Using SIESTA 5.4.2, the ionisation energy, surface energy, mean nearest-neighbour distance and electron affinity of the 9 films with (11-20) faces collected in this table were computed with LDA.

| crystal | crystal structure | film | ionisation energy (eV) | surface energy (J/m²) | mean nearest-neighbour distance (Å) | electron affinity (eV) |
|---|---|---|---|---|---|---|
| VTlC2(11-20) | R3m | 5.2 Å | 4.60 | 1.663 | 1.94 | 4.5 |
| Al4PN3(11-20) | P3m1 | 4.9 Å | 5.23 | 1.607 | 1.89 | 3.8 |
| In2CO(11-20) | P-6m2 | 7.7 Å | 4.88 | 0.969 | 2.16 | 4.8 |
| AlP(11-20) | wurtzite | 3.9 Å | 5.93 | 0.933 | 2.29 | 3.8 |
| Zn2SeS(11-20) | R3m | 7.9 Å | 6.02 | 0.643 | 2.31 | 3.6 |
| Ge2TeS(11-20) | R3m | 6.0 Å | 4.94 | 0.558 | 2.50 | 4.3 |
| KYF4(11-20) | R-3m | 4.0 Å | 8.01 | 0.505 | 2.19 | 0.9 |
| CdHgS2(11-20) | R3m | 8.3 Å | 5.83 | 0.503 | 2.46 | 4.5 |
| GaInSb2(11-20) | P3m1 | 4.4 Å | 5.13 | 0.474 | 2.64 | 3.9 |

Across the table, the electron affinity ranges from 0.9 eV for KYF4(11-20) to 4.8 eV for In2CO(11-20). Crystals with a larger electron affinity tend to have a lower ionisation energy. One deviation concerns CdHgS2(11-20) and GaInSb2(11-20), where the electron affinity is larger for CdHgS2(11-20) (4.5 eV, compared with 3.9 eV for GaInSb2(11-20)) but the ionisation energy of CdHgS2(11-20) (5.83 eV) is higher than that of GaInSb2(11-20) (5.13 eV).